### Shear modulus, maximum zone-centre phonon frequency without LO shift and lattice parameter a of crystals with the rutile structure, calculated values

I calculated the shear modulus, maximum zone-centre phonon frequency without LO shift and lattice parameter a of 9 crystals with the rutile structure with PET-MAD-S 1.6 in UPET 0.3.1. The results are in the table.

| crystal | shear modulus (GPa) | max. phonon at Γ, no LO shift (cm⁻¹) | a (Å) |
|---|---|---|---|
| SiO2 | 221.7 | 931.75 | 4.188 |
| WO2 | 151.5 | 744.65 | 4.955 |
| GeO2 | 147.1 | 841.73 | 4.412 |
| TiO2 | 117.9 | 783.14 | 4.598 |
| HfO2 | 108.7 | 799.04 | 4.824 |
| RuO2 | 108.6 | 697.94 | 4.479 |
| SnO2 | 98.5 | 759.66 | 4.755 |
| Mg2B | 31.5 | 522.27 | 5.802 |
| Hg2B | 22.3 | 502.50 | 5.843 |

Crystals with a higher maximum zone-centre phonon frequency without LO shift mostly have a smaller lattice parameter a, though not without exceptions. Compare HfO2 with RuO2: maximum zone-centre phonon frequency without LO shift 799.04 cm⁻¹ against 697.94 cm⁻¹, lattice parameter a 4.824 Å against 4.479 Å. The maximum zone-centre phonon frequency without LO shift of HfO2 is higher, and still its lattice parameter a is larger. Hg2B has the largest lattice parameter a in the table (5.843 Å). The smallest lattice parameter a belongs to SiO2 (4.188 Å). The lattice parameter a increases step by step along SiO2 4.188 Å, GeO2 4.412 Å, SnO2 4.755 Å, where only one element moves down a group.